### Crystals that contain tin: maximum atomic spin moment, degree of spin polarisation near the Fermi level and density of states near the Fermi level

This table collects 10 crystals that contain tin together with their maximum atomic spin moment, degree of spin polarisation near the Fermi level and density of states near the Fermi level. The values come from calculations with WC, run in FLEUR. The crystal structures themselves come from an earlier relaxation with PBE, a separate method. The mean atomic mass in the table is not a result of the calculations. It follows directly from the chemical formula.

```
crystal,mean atomic mass (u),max. spin moment of an atom (μB),degree of spin polarisation (%),DOS within 0.2 eV of the Fermi level (states/eV per atom)
MnRh2Sn (Heusler),95,3.8,9.7,0.5
LaRu3Sn2 (P6/mmm),113,0.3,13.4,1.2
Cr3Fe3Sn2 (P-6m2),70,2.2,19.7,0.7
MnSnBi (Fmmm),128,3.2,19.9,0.6
LaFe3Sn2 (P6/mmm),91,2.3,20.8,1.0
ZnFe6Sn (P2/m),65,2.6,30.9,0.7
Ce3Sn (Cu3Au type),135,0.7,39.4,3.2
InCoAu2Sn (P3m1),137,1.6,59.3,1.0
FeCu2SnS4 (I-42m),54,3.1,61.3,0.4
VFe2Sn (Heusler),70,0.7,67.9,1.1
```

- Of all the crystals in the table, Ce3Sn has the highest density of states near the Fermi level, 3.2 states/eV per atom, and FeCu2SnS4 has the lowest, 0.4 states/eV per atom.
- There is a tendency here: a larger maximum atomic spin moment usually goes along with a lower density of states near the Fermi level.
- The trend is not followed by MnRh2Sn and FeCu2SnS4. The maximum atomic spin moment of MnRh2Sn is larger (3.8 μB, against 3.1 μB for FeCu2SnS4), while the density of states near the Fermi level of MnRh2Sn, at 0.5 states/eV per atom, is higher than the 0.4 states/eV per atom of FeCu2SnS4.